Results for point defects in crystals that contain oxygen, maximum shift of a host atom, defect formation energy and outward shift of the neighbours

For 16 point defects in crystals that contain oxygen, maximum shift of a host atom, defect formation energy and outward shift of the neighbours were computed with SevenNet-0, using SevenNet 0.13.0, and are collected below.

```
crystal    crystal structure                                                                                      defect  max. shift of a host atom (Å)  defect formation energy (eV)  mean outward shift of neighbours (Å)
ZrHfO4                 P-4m2                                                  O vacancy (next to 2 Hf), cell of 23 atoms                          0.158                           6.5                                   0.0
GeSn3O8                 Pmmm                                                   O vacancy (site 4 of 4), cell of 23 atoms                          0.233                           4.4                                   0.0
ZrHfGe2O8               P422                                                         Zr-on-Ge antisite, cell of 24 atoms                          0.200                          -4.3                                   0.2
Li2NbBiO6                 R3                                                         Li-on-Nb antisite, cell of 40 atoms                          0.230                           9.9                                   0.1
MgTa2O6             P4_2/mnm                                                                Mg vacancy, cell of 35 atoms                          0.152                           8.3                                   0.1
CaCuO2                P4/mmm                                                                Ca vacancy, cell of 31 atoms                          0.159                           6.7                                   0.2
CdO                rock salt                                                                 O vacancy, cell of 31 atoms                          0.032                           3.1                                   0.0
MgZnO2                Pmn2_1  O vacancy (next to 3 Mg and 1 Zn), +2% biaxial strain in the (001) plane, cell of 31 atoms                          0.363                           6.1                                  -0.1
MgAl2O4                 Imma                                                                Mg vacancy, cell of 27 atoms                          0.088                           8.3                                   0.1
ZrHfTa2O8                 Pm                                                  Ta vacancy (site 1 of 2), cell of 23 atoms                          0.282                           2.1                                   0.2
Si3GeO8                 P2/m                                                   O vacancy (site 2 of 4), cell of 47 atoms                          0.220                           4.4                                   0.0
Y2TaNbO8                  C2                                                   O vacancy (site 4 of 4), cell of 23 atoms                          0.149                           6.1                                   0.1
LaAlO3                  R-3c                                                                Al vacancy, cell of 39 atoms                          0.093                          11.3                                   0.1
MgZn3O4                Pm-3m                                                         Zn-on-Mg antisite, cell of 32 atoms                          0.025                           2.9                                   0.0
CaTiO3      cubic perovskite                                                                Ca vacancy, cell of 39 atoms                          0.125                           7.3                                   0.1
CaIrO3                  Cmcm                                                   O vacancy (4-fold site), cell of 29 atoms                          0.094                           3.1                                   0.1
```

For this set, defect formation energy shows no obvious dependence on maximum shift of a host atom. Averaged over the 3 crystals that contain zirconium, the defect formation energy is 1.4 eV. The remaining crystals average 6.3 eV.